# Table of density of states near the Fermi level and Fermi velocity for crystals with the antifluorite structure

The table lists the density of states near the Fermi level and Fermi velocity of 9 crystals with the antifluorite structure, calculated with LDA in FLEUR MaX-R8.1. The crystal structures were relaxed beforehand with PBEsol, a different method from the one used for these values.

<table>
<tr><th>crystal</th><th>DOS within 0.2 eV of the Fermi level (states/eV per atom)</th><th>mean Fermi velocity (×10⁵ m/s)</th></tr>
<tr><td>Fe2Ni</td><td>1.201</td><td>2.147</td></tr>
<tr><td>Ni2Si</td><td>0.691</td><td>4.465</td></tr>
<tr><td>Ge2Sn</td><td>0.635</td><td>9.156</td></tr>
<tr><td>Pt2Si</td><td>0.578</td><td>5.034</td></tr>
<tr><td>Pd2Si</td><td>0.578</td><td>5.491</td></tr>
<tr><td>In2Au</td><td>0.344</td><td>11.416</td></tr>
<tr><td>Ga2Au</td><td>0.313</td><td>11.154</td></tr>
<tr><td>Al2Au</td><td>0.303</td><td>10.926</td></tr>
<tr><td>Al2Cu</td><td>0.282</td><td>11.442</td></tr>
</table>

A higher Fermi velocity mostly goes with a lower density of states near the Fermi level in this table. The tendency does not hold for In2Au and Al2Au: In2Au has the higher Fermi velocity, 11.416 ×10⁵ m/s against 10.926 ×10⁵ m/s, but a higher density of states near the Fermi level, 0.344 states/eV per atom against 0.303 states/eV per atom. For the 3 crystals that contain gold, the Fermi velocity averages 11.165 ×10⁵ m/s. The other crystals average 6.289 ×10⁵ m/s. The series Al2Au 10.926 ×10⁵ m/s, Ga2Au 11.154 ×10⁵ m/s, In2Au 11.416 ×10⁵ m/s replaces one element by the next in its group, and each step raises the Fermi velocity. Al2Cu has the highest Fermi velocity in the table, 11.442 ×10⁵ m/s, and Fe2Ni the lowest, 2.147 ×10⁵ m/s.